The table lists the calculated density and mean nearest-neighbour distance of 10 crystals that contain selenium, obtained with TPSS in VASP. These results say nothing about whether each crystal can be made, and some of them have only been proposed on paper.

```
crystal             density (g/cm³)  mean nearest-neighbour distance (Å)
HfSe2 (Pca2_1)                  8.2                                2.642
PbSe2 (I4/mcm)                  7.5                                2.668
Bi2AsSeCl (I-4m2)               7.3                                3.004
Pb2SeS3 (Fmm2)                  6.7                                2.472
Sn3PbSe4 (Pm-3m)                6.5                                3.038
CsHgSe (Cmcm)                   5.8                                3.145
GaIn3Se4 (I-42m)                5.7                                2.695
Zn3Cd4Se7 (Imm2)                5.3                                2.551
Sc2GaInSe6 (P-6m2)              4.8                                2.648
Y4AsPSe3 (P-6m2)                4.7                                2.823
```

HfSe2 has the highest density in the table (8.2 g/cm³), and Y4AsPSe3 has the lowest density (4.7 g/cm³). The density and the mean nearest-neighbour distance show no clear relation in this table.